# Computed estimated Vickers hardness, elastic constant C33 and Poisson's ratio for crystals of space group R3m

Using UPET 0.3.1 at the PET-OMat-S level, the estimated Vickers hardness, elastic constant C33 and Poisson's ratio were worked out for 12 crystals of space group R3m, as the table shows. The calculations left open whether all of these crystals could be made. A few existed only as predictions on paper.

```
crystal	estimated Vickers hardness (GPa)	C33 (GPa)	Poisson's ratio
AlGa4P5	7.5	160	0.2342
Al2GaIn2N5	12.7	340	0.2644
AlGa6As4P3	6.3	141	0.2390
AlGaIn3N5	10.1	295	0.2893
AlIn4P2N3	4.8	188	0.3378
AlIn6Sb4P3	3.3	88	0.2865
AlIn6As2N5	4.1	164	0.3597
GaIn2BSb4	3.1	98	0.3024
In7As5P2	4.1	100	0.2716
In4SbAsP2	3.7	94	0.2747
Ga3In4Sb6As	3.2	82	0.2740
AlGaIn3Sb5	2.9	78	0.2864
```

The estimated Vickers hardness and the elastic constant C33 tended to go up together in this table. The tendency did not hold for AlGa4P5 and AlIn4P2N3. Although AlGa4P5 had the higher estimated Vickers hardness, 7.5 GPa against 4.8 GPa, its elastic constant C33 was lower (160 GPa against 188 GPa). The expected order also failed to hold for AlGa6As4P3 and AlIn6As2N5. It was AlGa6As4P3 that had the higher estimated Vickers hardness, 6.3 GPa against 4.1 GPa, but the elastic constant C33 of AlGa6As4P3 was lower, 141 GPa against 164 GPa for AlIn6As2N5.